Computed minimum direct gap and volume per atom of selected crystals that contain zinc

The minimum direct gap and volume per atom shown for the following 12 crystals that contain zinc were obtained by calculation, with PBE+U as the method and Quantum ESPRESSO as the code.

<table>
<tr><th>crystal</th><th>structure</th><th>minimum direct gap (eV)</th><th>volume per atom (Å³)</th></tr>
<tr><td>CdZnS2</td><td>R3m</td><td>1.3</td><td>23.16</td></tr>
<tr><td>ZnSe</td><td>zinc blende</td><td>1.2</td><td>23.68</td></tr>
<tr><td>ZnBeS2</td><td>R3m</td><td>3.2</td><td>17.37</td></tr>
<tr><td>Mg3ZnO4</td><td>Pm-3m</td><td>3.2</td><td>9.77</td></tr>
<tr><td>ZnHgS2</td><td>P3m1</td><td>0.4</td><td>23.46</td></tr>
<tr><td>ZnCdSe2</td><td>R3m</td><td>0.6</td><td>26.70</td></tr>
<tr><td>MgZnO2</td><td>P3m1</td><td>2.0</td><td>12.26</td></tr>
<tr><td>ZnO</td><td>rock salt</td><td>2.0</td><td>10.19</td></tr>
<tr><td>ZnO</td><td>zinc blende</td><td>1.0</td><td>12.42</td></tr>
<tr><td>Zn4SeS3</td><td>P-43m</td><td>1.8</td><td>21.09</td></tr>
<tr><td>ZnO</td><td>wurtzite</td><td>1.1</td><td>12.39</td></tr>
<tr><td>MgZnO2</td><td>Pmn2_1</td><td>2.1</td><td>12.28</td></tr>
</table>

The 3 crystals that contain magnesium have a mean minimum direct gap of 2.4 eV, while the others have a mean of 1.4 eV. As a rule, the minimum direct gap is smaller where the volume per atom is larger, though the trend is not strict.

One exception is CdZnS2. Its volume per atom of 23.16 Å³ is larger than the 12.42 Å³ of ZnO (zinc blende), but its minimum direct gap, 1.3 eV, is larger than that of ZnO (zinc blende), 1.0 eV. ZnBeS2 and MgZnO2 (P3m1) also run against the tendency: ZnBeS2 has the larger volume per atom (17.37 Å³ against 12.26 Å³), yet its minimum direct gap is larger (3.2 eV against 2.0 eV).